## The surface energy and mean nearest-neighbour distance of films that contain magnesium

Here the calculated surface energy and mean nearest-neighbour distance are shown for 12 films that contain magnesium. The values come from rigid-ion Morse calculations carried out in LAMMPS 22 Jul 2025.

| crystal | crystal structure | film | surface energy (J/m²) | mean nearest-neighbour distance (Å) |
|---|---|---|---|---|
| Mg5Zn2O7(100) | C2/m | 9.4 Å | 1.5 | 2.049 |
| Mg3ZnO4(110) | P4/mmm | 4.2 Å | 1.1 | 2.092 |
| Mg5ZnO6(100) | C2/m | 9.0 Å | 2.0 | 2.057 |
| MgO(110) | rock salt | 6.0 Å | 2.0 | 2.034 |
| MgGeO3(001) | C2/m | 11.5 Å | 1.4 | 1.760 |
| MgTi2O5(001) | Cmcm | 5.0 Å | 1.4 | 1.817 |
| MgZnO2(110) | P4/mmm | 6.3 Å | 1.1 | 2.093 |
| Mg2Sn3O8(100) | C2/m | 14.8 Å | 0.6 | 2.001 |
| MgSiO3(100) | C2/m | 12.6 Å | 0.9 | 1.699 |
| MgZn2O3(100) | Cmc2_1 | 9.7 Å | 1.3 | 1.940 |
| Mg3Zn2O5(100) | C2/m | 4.4 Å | 2.9 | 1.917 |
| Mg2ZnO3(100) | P2_1/m | 15.3 Å | 2.7 | 2.027 |

At 2.093 Å, the mean nearest-neighbour distance of MgZnO2(110) is the largest in this set, while MgSiO3(100) has the smallest mean nearest-neighbour distance, 1.699 Å. The values in the table do not show any clear tendency linking the surface energy with the mean nearest-neighbour distance.